Overview of density and effective hole mass for crystals of space group I-4m2

For 8 crystals of space group I-4m2, the table lists density and effective hole mass. These are calculated values, obtained with LDA in VASP.

| crystal | density (g/cm³) | hole mass (mₑ) |
|---|---|---|
| YNbSiGeS8 | 3.5 | 1.04 |
| ScGa2N3 | 5.2 | 0.95 |
| SnSiO4 | 5.3 | 2.75 |
| AlGa2N3 | 5.3 | 0.49 |
| TaNbAl2O8 | 6.1 | 2.10 |
| YTaO4 | 6.5 | 2.89 |
| TaNbB2O8 | 6.8 | 1.80 |
| TaNbGa2O8 | 6.9 | 0.94 |

As far as this table goes, knowing the effective hole mass of a crystal tells you little about its density. The 3 crystals that contain gallium have a mean effective hole mass of 0.79 mₑ, compared with 2.12 mₑ for the rest.